Results for crystals that contain cobalt: elastic constant C12, volume per atom and elastic constant C44

The table lists elastic constant C12, volume per atom and elastic constant C44 for 8 crystals that contain cobalt. I calculated every value with optB88-vdW, running VASP.

```
crystal	structure	C12 (GPa)	volume per atom (Å³)	C44 (GPa)
Co3W	Cu3Au type	205	11.56	186.8
FeCo3	Cu3Au type	175	10.97	127.2
Al2CoNi	Heusler	151	11.82	120.4
Al2CoPt	Heusler	147	13.28	96.8
CoSi2	fluorite	143	12.91	79.7
MnAlCoSi	F-43m	136	11.20	114.9
Al3Co2	P-3m1	99	13.59	74.2
Al2Co	antifluorite	80	14.98	47.3
```

Broadly speaking, a crystal with a higher elastic constant C44 has a smaller volume per atom, but the pattern is not strict. Co3W doesn't follow this. Its elastic constant C44 is higher than that of FeCo3 (186.8 GPa against 127.2 GPa), yet its volume per atom, 11.56 Å³, is larger than the 10.97 Å³ of FeCo3. Of all the crystals here, Al2Co has the largest volume per atom (14.98 Å³) and FeCo3 the smallest (10.97 Å³).